Here are 11 bromine-doped crystals that contain sulfur, each with its substitution energy, distance to the site's neighbours and change in volume per atom. None of these numbers is measured. They come from SevenNet-l3i5+D3(BJ) calculations that I ran in SevenNet 0.13.0.

```
crystal      crystal structure                      defect  substitution energy (eV)  mean distance to neighbours (Å)  change in volume (%)
WSeS                     P-6m2  Br-doped, cell of 48 atoms                     0.304                             2.58                  0.20
Al4TeSe2S                 P3m1  Br-doped, cell of 32 atoms                    -0.052                             2.59                 -0.22
Ga8Se5S3                    Cm  Br-doped, cell of 32 atoms                     0.191                             2.65                  1.35
AlPS4                     P222  Br-doped, cell of 24 atoms                     0.155                             2.69                  2.38
Ga3InS4                   P3m1  Br-doped, cell of 32 atoms                    -0.267                             2.76                  1.07
Hf2Se3S                   P3m1  Br-doped, cell of 24 atoms                     0.096                             2.78                  1.41
CuInS2                   P-4m2  Br-doped, cell of 32 atoms                     0.627                             2.78                  2.00
Zr2Hf3Se7S3               P3m1  Br-doped, cell of 45 atoms                    -0.015                             2.82                  0.77
Sn2SeS3                   R-3m  Br-doped, cell of 24 atoms                    -0.905                             2.89                  1.56
SnSeS                     P3m1  Br-doped, cell of 27 atoms                    -0.686                             2.90                  3.07
Sb2Te2S                    R3m  Br-doped, cell of 35 atoms                    -0.547                             3.07                  2.42
```

Crystals with a larger change in volume per atom mostly turn out to have a larger distance to the site's neighbours as well. The tendency does not hold for Br-doped AlPS4 compared with Br-doped Zr2Hf3Se7S3. Although the change in volume per atom of Br-doped AlPS4 is larger (2.38 % against 0.77 %), its distance to the site's neighbours, 2.69 Å, is smaller than the 2.82 Å of Br-doped Zr2Hf3Se7S3. The largest distance to the site's neighbours in the table belongs to Br-doped Sb2Te2S, at 3.07 Å, and the smallest to Br-doped WSeS, at 2.58 Å. These are neutral defects, with energies counted for atoms exchanged with the pure elements.